## Crystals that contain tantalum: mean nearest-neighbour distance and longitudinal speed of sound

For 6 crystals that contain tantalum we have calculated the mean nearest-neighbour distance and longitudinal speed of sound with MACE-MPA-0, and the runs were done in MACE. The results are tabulated below.

```
crystal,mean nearest-neighbour distance (Å),longitudinal speed of sound (km/s)
TaWSi2 (Pmc2_1),2.49,5.19
Ta3MoSi2 (Fmm2),2.58,5.70
Ta3WN4 (Imm2),2.19,5.84
Ta3V2N5 (Amm2),2.16,6.57
Ta2NbV2CrC4 (Pm),2.07,6.70
Ti2TaNbO8 (Pnc2),2.01,7.10
```

Longitudinal speed of sound runs from 5.19 km/s for TaWSi2 up to 7.10 km/s for Ti2TaNbO8. Where the longitudinal speed of sound is higher, the mean nearest-neighbour distance is mostly smaller, though not in every case. Ta3MoSi2 goes against this: its longitudinal speed of sound is higher than that of TaWSi2 (5.70 km/s against 5.19 km/s), yet its mean nearest-neighbour distance is larger (2.58 Å against 2.49 Å).